Computed longitudinal speed of sound, volume per atom and Debye temperature for crystals of space group P2_1

For 10 crystals of space group P2_1, the table gives the longitudinal speed of sound, volume per atom and Debye temperature obtained from PET-OMAD-S calculations in UPET 0.3.1.

| crystal | longitudinal speed of sound (km/s) | volume per atom (Å³) | elastic Debye temperature (K) |
|---|---|---|---|
| GaInSeS | 3.224 | 22.6 | 223 |
| ZnH4SN2 | 4.420 | 9.9 | 392 |
| Re2SiGe | 5.121 | 14.0 | 365 |
| WMoO6 | 4.687 | 13.7 | 390 |
| ZnH4SeN2 | 3.829 | 10.9 | 325 |
| Cd2SiGeN4 | 6.506 | 12.4 | 501 |
| GaRu2P | 5.668 | 13.5 | 429 |
| Ru2SiGe | 5.637 | 13.5 | 420 |
| HfSnS4 | 4.661 | 21.1 | 289 |
| Pd2TeSe2S | 3.247 | 22.8 | 214 |

At 6.506 km/s, the longitudinal speed of sound of Cd2SiGeN4 is the highest in the set. That of GaInSeS, 3.224 km/s, is the lowest. Crystals with a higher Debye temperature mostly have a higher longitudinal speed of sound as well. The tendency does not hold for ZnH4SN2 and Re2SiGe. Of the two, ZnH4SN2 has the higher Debye temperature (392 K against 365 K), while its longitudinal speed of sound is lower: 4.420 km/s against 5.121 km/s. On average, the longitudinal speed of sound is 3.433 km/s for the 3 crystals that contain selenium and 5.243 km/s for the rest.